For 6 point defects in crystals that contain oxygen, the maximum atomic spin moment and gap between filled and empty levels were calculated with MS2 in GPAW and are given in the table. The structures were not relaxed with the method used here but with r2SCAN.

```
crystal    crystal structure                                       defect  max. spin moment of an atom (μB)  gap between filled and empty levels (eV)
PbO                        –                                25% Al, sheet                              0.16                                      0.76
Ga2O3                   R-3c                                      16.7% N                              0.29                                      1.09
CoH4Cl2O2               C2/m                                       25% Te                              2.42                                      0.00
Li2SiO3               Cmc2_1          Li-on-Si antisite, cell of 36 atoms                              0.76                                      0.59
Rb3TaO8                I-42m  Rb vacancy (12-fold site), cell of 23 atoms                              0.08                                      0.00
TiO2                    Pbcn                                       25% Ga                              0.28                                      0.59
```

Sorting by the gap between filled and empty levels gives no clear order in the maximum atomic spin moment. CoH4Cl2O2 with 25% Te has the largest maximum atomic spin moment in the set, 2.42 μB, while the Rb vacancy in Rb3TaO8 has the smallest maximum atomic spin moment, 0.08 μB.